Computed formation energy and mean nearest-neighbour distance for crystals of space group Immm

Using VASP at the r2SCAN level, the formation energy and mean nearest-neighbour distance were worked out for 15 crystals of space group Immm, as the table shows. Whether every one of these crystals could be made was not something the calculations could answer. Some were known only on paper.

```
crystal     formation energy (eV/atom)  mean nearest-neighbour distance (Å)
Y2TaNbO8                         −3.40                               2.0209
ZrHfSi2O8                        −3.17                               1.8458
Si3SnO8                          −2.53                               1.7993
NbV2SnO8                         −2.52                               1.9703
Sr2CuO3                          −2.34                               2.1385
La2TaN3O                         −2.07                               2.1465
ZrGe2O6                          −1.92                               1.9352
MoPb3O8                          −1.33                               2.0337
Hf3AlN2                          −0.99                               2.2476
TaNbS5                           −0.75                               2.3834
Ca3Al2Si2                        −0.49                               2.7801
Co2Ni3Si10                       −0.42                               2.2966
VPd2                             −0.28                               2.6834
NiCuAu2Sn2                       −0.08                               2.6752
BiSbSe3                          −0.06                               2.8660
```

Broadly, the crystals with the higher formation energies were also those with the larger mean nearest-neighbour distances. Not every pair followed this tendency. Si3SnO8 had the higher formation energy (−2.53 eV/atom against −3.40 eV/atom for Y2TaNbO8), yet its mean nearest-neighbour distance was smaller: 1.7993 Å against 2.0209 Å. The mean formation energy was −2.41 eV/atom for the 8 crystals that contain oxygen and −0.44 eV/atom for the remainder.